Computed minimum direct gap and effective electron mass for crystals that contain silicon

Below are 13 crystals that contain silicon. The columns give their minimum direct gap and effective electron mass. These values come from PBE calculations in GPAW 26.7.0. Before these calculations, the structures had been relaxed with PBEsol.

| crystal | minimum direct gap (eV) | electron mass (mₑ) |
|---|---|---|
| TiSiO4 (P321) | 3.449 | 2.02 |
| ZrSi3C4 (P3m1) | 0.539 | 0.24 |
| HfSi2SnO8 (I-4m2) | 2.984 | 0.43 |
| SiCO4 (P2_1) | 6.402 | 0.60 |
| ZnCdSiO4 (Imma) | 1.593 | 0.29 |
| ZnSiAs2 (I-42d) | 1.173 | 0.13 |
| Ti2SiSnO8 (Pmmm) | 1.384 | 0.80 |
| Si2CO6 (C222) | 6.172 | 0.55 |
| Si11Ge (P3m1) | 0.914 | 0.28 |
| SiSnS4 (I-4) | 2.270 | 0.44 |
| Mg3CdSiSnO8 (R3m) | 1.960 | 0.30 |
| Si3Ge3N8 (Pm) | 3.421 | 0.38 |
| Si3Ge2PbN8 (Pm) | 1.492 | 0.45 |

Crystals with a larger effective electron mass mostly have a larger minimum direct gap as well. This is a tendency, not a strict rule. Compare Ti2SiSnO8 with Si3Ge3N8. The effective electron mass is larger for Ti2SiSnO8, at 0.80 mₑ against 0.38 mₑ. The minimum direct gap of Ti2SiSnO8, 1.384 eV, is nevertheless smaller than that of Si3Ge3N8, 3.421 eV. Consider the 3 crystals that contain carbon. On average their minimum direct gap is 4.371 eV. The other crystals average 2.064 eV. The minimum direct gap ranges from 0.539 eV to 6.402 eV. The low end is ZrSi3C4. The high end is SiCO4.